A look at point defects in crystals that contain antimony through their maximum shift of a host atom, defect formation energy and outward shift of the neighbours

For 14 point defects in crystals that contain antimony, we calculated the maximum shift of a host atom, defect formation energy and outward shift of the neighbours with r2SCAN, using VASP. The results are collected in the table that follows.

| crystal | crystal structure | defect | max. shift of a host atom (Å) | defect formation energy (eV) | mean outward shift of neighbours (Å) |
|---|---|---|---|---|---|
| AlGa5Sb6 | P3m1 | Sb vacancy (site 5 of 6), cell of 35 atoms | 0.794 | 3.651 | -0.506 |
| Ga5SbAsP3 | R3m | P vacancy (site 3 of 3), cell of 29 atoms | 0.579 | 3.582 | -0.190 |
| InAlSb2 | R3m | Al vacancy, cell of 27 atoms | 0.566 | 2.934 | -0.210 |
| Ga6SbAs5 | Cm | As vacancy (site 1 of 5), cell of 23 atoms | 0.523 | 3.134 | -0.124 |
| Al2Ga2SbAs2P | Fmm2 | Ga vacancy, cell of 31 atoms | 0.482 | 3.639 | -0.156 |
| Al3In3Sb4As2 | P3m1 | Al vacancy (site 2 of 3), cell of 47 atoms | 0.432 | 2.992 | -0.130 |
| KNaNbSbO6 | F-43m | Na-on-Nb antisite, cell of 40 atoms | 0.345 | 13.499 | 0.096 |
| InBSbP | R3m | In vacancy, cell of 27 atoms | 0.333 | 2.616 | -0.302 |
| In3SbP2 | C222 | In-on-P antisite (site 3 of 3), cell of 24 atoms | 0.281 | 1.675 | 0.175 |
| Ga3InSb4 | P-4m2 | Sb-on-Ga antisite (site 1 of 2), cell of 32 atoms | 0.279 | 1.930 | 0.251 |
| BiSbO4 | C2/c | Sb-on-Bi antisite, cell of 36 atoms | 0.101 | -0.076 | -0.023 |
| SrCuSb | P6_3/mmc | Cu-on-Sb antisite, cell of 24 atoms | 0.099 | 3.262 | -0.099 |
| La4BiSb3 | Pm-3m | La vacancy (next to 2 Bi and 4 Sb), cell of 31 atoms | 0.057 | 5.864 | 0.027 |
| BiSb7 | R3m | Bi-on-Sb antisite (site 3 of 3), cell of 32 atoms | 0.055 | 0.010 | 0.035 |

Of all the crystals in the table, the Sb vacancy in AlGa5Sb6 has the largest maximum shift of a host atom, at 0.794 Å, and the Bi-on-Sb antisite in BiSb7 has the smallest, at 0.055 Å. Crystals with a larger outward shift of the neighbours tend to have a smaller maximum shift of a host atom. The tendency does not hold everywhere. Compared with the In vacancy in InBSbP, the As vacancy in Ga6SbAs5 has a larger outward shift of the neighbours (-0.124 Å against -0.302 Å) but a larger maximum shift of a host atom (0.523 Å against 0.333 Å). If we separate the 3 crystals that contain bismuth from the rest, the mean maximum shift of a host atom comes to 0.071 Å for that group and 0.428 Å for the others. The defects considered here are neutral, and their energies refer to atoms exchanged with the pure elements.